The table lists the change in volume per atom, distance to the site's neighbours and maximum gap near the Fermi level of 15 point defects in crystals that contain bismuth. All values were calculated with PBEsol in VASP.

| crystal | crystal structure | defect | change in volume (%) | mean distance to neighbours (Å) | max. gap near the Fermi level (eV) |
|---|---|---|---|---|---|
| NaLaMg4Bi4 | P2/m | 25% Te | -0.9 | 3.1207 | 0.46 |
| BaMg2Bi2 | P-3m1 | 8.33% Sn | -0.3 | 2.8843 | 0.55 |
| SrMg2Bi2 | P-3m1 | 16.7% Sn | -0.6 | 2.8702 | 0.55 |
| Li2Mg2BiAs | P-4m2 | 12.5% Sn | -0.3 | 2.7963 | 0.33 |
| LaBiTe2O | P4/nmm | Se-doped, cell of 30 atoms | -1.2 | 2.6599 | 0.54 |
| Ga2BiSe4 | P4/nnc | Zn-doped, cell of 28 atoms | -1.5 | 2.4679 | 1.52 |
| BiVO4 | I4_1/amd | Cd-doped, cell of 36 atoms | -2.3 | 2.4391 | 2.27 |
| ScGaBi2O6 | R3 | Ge-doped, cell of 40 atoms | -0.3 | 2.2519 | 1.94 |
| AlBiO3 | R3c | 25% Hf | -1.7 | 2.1336 | 2.94 |
| LaSc2BiO6 | R3 | 25% Zr | 0.1 | 2.0980 | 1.85 |
| ScBiO3 | R3c | Sn-doped, cell of 30 atoms | 0.6 | 2.0955 | 2.87 |
| ScFeBi2O6 | R3 | Ti-doped, cell of 30 atoms | -2.9 | 2.0129 | 0.81 |
| Al4Bi2O9 | Pbam | N-doped, cell of 30 atoms | 0.2 | 1.8373 | 1.40 |
| K3BiO3 | P2_13 | As-doped, cell of 28 atoms | -1.5 | 1.7948 | 2.71 |
| KBiF6 | P4_2/mcm | Si-doped, cell of 32 atoms | -3.0 | 1.6978 | 5.18 |

Si-doped KBiF6 has the largest maximum gap near the Fermi level here, 5.18 eV. Li2Mg2BiAs with 12.5% Sn has the smallest, 0.33 eV. The maximum gap near the Fermi level and the distance to the site's neighbours tend to move in opposite directions. A larger maximum gap near the Fermi level mostly comes with a smaller distance to the site's neighbours. Cd-doped BiVO4 and Ti-doped ScFeBi2O6 do not fit the tendency. Cd-doped BiVO4 has a larger maximum gap near the Fermi level (2.27 eV, against 0.81 eV for Ti-doped ScFeBi2O6). Its distance to the site's neighbours is larger all the same (2.4391 Å, against 2.0129 Å). The mean maximum gap near the Fermi level is 0.47 eV for the 4 crystals that contain magnesium. It is 2.18 eV for the others.